For 10 crystals with the bcc structure, the lattice parameter a and density given below were calculated with PBEsol+D4 using the unnamed code.

| crystal | a (Å) | density (g/cm³) |
|---|---|---|
| W | 3.14 | 19.70 |
| Bi | 3.88 | 11.89 |
| Ag | 3.20 | 10.94 |
| V | 2.95 | 6.62 |
| Mo | 3.12 | 10.53 |
| Ta | 3.27 | 17.18 |
| Tl | 3.81 | 12.24 |
| Gd | 3.92 | 8.67 |
| Nb | 3.27 | 8.85 |
| Ti | 3.20 | 4.86 |

The lattice parameter a is largest for Gd, with 3.92 Å, and smallest for V, with 2.95 Å. Across the table, the lattice parameter a and the density vary without a recognizable connection. A close match in lattice parameter a between W (3.14 Å) and Mo (3.12 Å) does not extend to the density, which is 19.70 g/cm³ and 10.53 g/cm³ respectively.